# How crystals of space group P3m1 that contain tellurium compare in mean nearest-neighbour distance, maximum zone-centre phonon frequency without LO shift and elastic constant C33

What follows are the calculated mean nearest-neighbour distance, maximum zone-centre phonon frequency without LO shift and elastic constant C33 of 9 crystals of space group P3m1 that contain tellurium. The method was MACE-MPA-0, and the program was MACE. The mean atomic mass needs no simulation. Each formula determines it.

| crystal | mean nearest-neighbour distance (Å) | max. phonon at Γ, no LO shift (cm⁻¹) | mean atomic mass (u) | C33 (GPa) |
|---|---|---|---|---|
| LiYTeO | 2.1921 | 439.9 | 59.9 | 113.2 |
| Zn5CdTeS5 | 2.4070 | 314.1 | 60.6 | 114.4 |
| Zn3HgTe2SeS | 2.5459 | 261.9 | 95.4 | 85.0 |
| Cd6TeSe4S | 2.6868 | 246.7 | 95.8 | 69.1 |
| CoPb2TeSe2 | 2.7816 | 177.7 | 126.5 | 52.0 |
| LaYTe3 | 3.1553 | 146.4 | 122.1 | 45.5 |
| BeHg2Te3 | 2.6652 | 440.7 | 132.2 | 83.2 |
| YAuTeO | 2.4288 | 336.2 | 107.4 | 82.0 |
| Mg6Te5Se | 2.7578 | 275.2 | 71.9 | 64.5 |

There is a clear tendency here. The mean nearest-neighbour distance is usually smaller when the elastic constant C33 is higher. The tendency does not hold for Zn5CdTeS5 and LiYTeO. Of the two, Zn5CdTeS5 has the higher elastic constant C33, at 114.4 GPa compared with 113.2 GPa. But its mean nearest-neighbour distance of 2.4070 Å is larger than the 2.1921 Å of LiYTeO. At the top of the elastic constant C33 scale sits Zn5CdTeS5, with 114.4 GPa. At the bottom sits LaYTe3, with 45.5 GPa.